Data on elastic constant C11 and mean nearest-neighbour distance for elemental crystals

Calculations with r2SCAN in VASP 6.6.1 gave the elastic constant C11 and mean nearest-neighbour distance shown here for 10 elemental crystals.

| crystal | structure | C11 (GPa) | mean nearest-neighbour distance (Å) |
|---|---|---|---|
| Ni | hcp | 381.5 | 2.44 |
| Cu | fcc | 201.9 | 2.53 |
| In | P6/mmm | 62.9 | 3.05 |
| Sc | fcc | 61.8 | 3.29 |
| Cu | bcc | 157.0 | 2.46 |
| Al | hcp | 143.3 | 2.82 |
| La | P6_3/mmc | 44.0 | 3.72 |
| Bi | Pm-3m | 130.4 | 3.25 |
| Si | I4_1/amd | 165.9 | 2.50 |
| Ag | fcc | 126.4 | 2.90 |

Ni has the smallest mean nearest-neighbour distance in the table, at 2.44 Å. The largest mean nearest-neighbour distance, 3.72 Å, is found for La. Where the mean nearest-neighbour distance is larger, the elastic constant C11 is mostly lower. An exception is Cu (fcc): its mean nearest-neighbour distance is larger than that of Cu (bcc) (2.53 Å against 2.46 Å), but its elastic constant C11 is higher (201.9 GPa against 157.0 GPa).